Table of ionisation energy and band gap for films that contain silver

For 14 films that contain silver, I calculated the ionisation energy and band gap with PBEsol in VASP 6.6.1, and the results are in the table below.

```
crystal	crystal structure	film	ionisation energy (eV)	band gap (eV)
KAgTe(100)	P4/nmm	11.8 Å	3.58	0.807
AgInTe2(11-20)	R3m	6.6 Å	4.70	0.147
AgO(001)	I4_1/a	11.5 Å	5.90	0.255
InAgSe2(11-20)	P3m1	4.3 Å	5.68	1.745
TaNbAg2O6(11-20)	R-3	10.9 Å	5.66	1.742
GaAgBrN(11-20)	R3m	8.3 Å	6.21	0.752
TlAgSe2(11-20)	R3m	6.5 Å	5.29	0.209
Ag2IBr(11-20)	R3m	6.7 Å	5.75	1.904
Ga2CuAgO4(11-20)	P-6m2	6.0 Å	4.93	0.569
AgP2(001)	P2_1/c	14.2 Å	5.22	0.236
InAgGe2O6(11-20)	R-3	7.8 Å	6.43	0.989
Ag2GeS3(100)	Cmc2_1	5.8 Å	5.70	1.507
In2Ag3BiO6(010)	C2/m	15.3 Å	5.09	1.517
CaGaAgSb2(11-20)	P3m1	4.5 Å	4.62	1.050
```

No clear link shows up between the band gap and the ionisation energy in this set. The highest ionisation energy belongs to InAgGe2O6(11-20) (6.43 eV), while KAgTe(100) has the lowest (3.58 eV).